## Poisson's ratio, bulk modulus and transverse speed of sound, computed for crystals that contain nickel

This table covers 15 crystals that contain nickel. Their Poisson's ratio, bulk modulus and transverse speed of sound were calculated with EAM using LAMMPS.

| crystal | Poisson's ratio | bulk modulus (GPa) | transverse speed of sound (km/s) |
|---|---|---|---|
| Co2NiCu (R-3m) | 0.315 | 160.7 | 2.76 |
| Zr2Co3Ni (R-3m) | 0.322 | 159.8 | 2.77 |
| Ni3Pd (Cmmm) | 0.325 | 156.5 | 2.52 |
| Ni2AgAu (P2/m) | 0.379 | 140.8 | 1.75 |
| Ni2PdPt2 (Cm) | 0.383 | 223.6 | 1.92 |
| NiPt3W (Cm) | 0.409 | 234.4 | 1.56 |
| NiAg3 (Cmmm) | 0.345 | 117.3 | 2.01 |
| Fe2Ni5Pd (I4/mmm) | 0.318 | 148.8 | 2.60 |
| Ta8Ni3Pt (P422) | 0.360 | 167.9 | 1.81 |
| CoNi2Pt (R-3m) | 0.353 | 182.6 | 2.14 |
| Fe8CoNi3 (P-3m1) | 0.366 | 134.9 | 2.19 |
| Ni2Mo (P6_3/mmc) | 0.330 | 156.6 | 2.55 |
| NiCu (P4/mmm) | 0.281 | 145.2 | 2.89 |
| FeNiPt2 (P4/mmm) | 0.381 | 211.7 | 1.83 |
| CoNi5Pt2 (Immm) | 0.351 | 203.8 | 2.25 |

In this set the transverse speed of sound is highest for NiCu (2.89 km/s) and lowest for NiPt3W (1.56 km/s). In most cases, a crystal whose transverse speed of sound is higher has a lower Poisson's ratio. Ni2PdPt2 runs against this tendency: its transverse speed of sound of 1.92 km/s is higher than that of Ni2AgAu (1.75 km/s), yet its Poisson's ratio, 0.383, is higher than the 0.379 of Ni2AgAu. Among the 6 crystals that contain platinum, the transverse speed of sound averages 1.92 km/s. The remaining crystals average 2.45 km/s.